# A table of maximum atomic spin moment and gap between filled and empty levels for point defects in crystals that contain niobium

Below are 9 point defects in crystals that contain niobium with their maximum atomic spin moment and gap between filled and empty levels, each calculated with HSE06 using the unnamed code. All calculations start from structures relaxed with r2SCAN.

| crystal | crystal structure | defect | max. spin moment of an atom (μB) | gap between filled and empty levels (eV) |
|---|---|---|---|---|
| Cs3NbO8 | I-42m | Cs vacancy (12-fold site), cell of 47 atoms | 0.1 | 0.0 |
| ScNbO4 | P2/c | Sn-doped, cell of 48 atoms | 0.4 | 0.3 |
| TaNb2VO10 | Amm2 | 25% Ti | 0.3 | 0.9 |
| Sr2NbAlO6 | Fm-3m | Zn-doped, cell of 40 atoms | 0.1 | 0.0 |
| Ca2Nb2O7 | Fd-3m | Sn-doped, cell of 44 atoms | 0.2 | 0.0 |
| Ba3MgTaNbO9 | P3m1 | Nb interstitial, cell of 31 atoms | 1.4 | 1.1 |
| KLi4NbO5 | P-1 | Li-on-Nb antisite, cell of 44 atoms | 0.8 | 1.3 |
| LaNbO4 | I4_1/a | Re-doped, cell of 48 atoms | 1.0 | 2.4 |
| LiNbO3 | R3c | P-doped, cell of 40 atoms | 0.4 | 1.7 |

There is a tendency for the gap between filled and empty levels and the maximum atomic spin moment to rise together, so a larger gap between filled and empty levels usually comes with a larger maximum atomic spin moment. One exception is P-doped LiNbO3, with a gap between filled and empty levels of 1.7 eV and a maximum atomic spin moment of 0.4 μB, compared with the Nb interstitial in Ba3MgTaNbO9, with a gap between filled and empty levels of 1.1 eV and a maximum atomic spin moment of 1.4 μB. Its gap between filled and empty levels is larger, but its maximum atomic spin moment is smaller.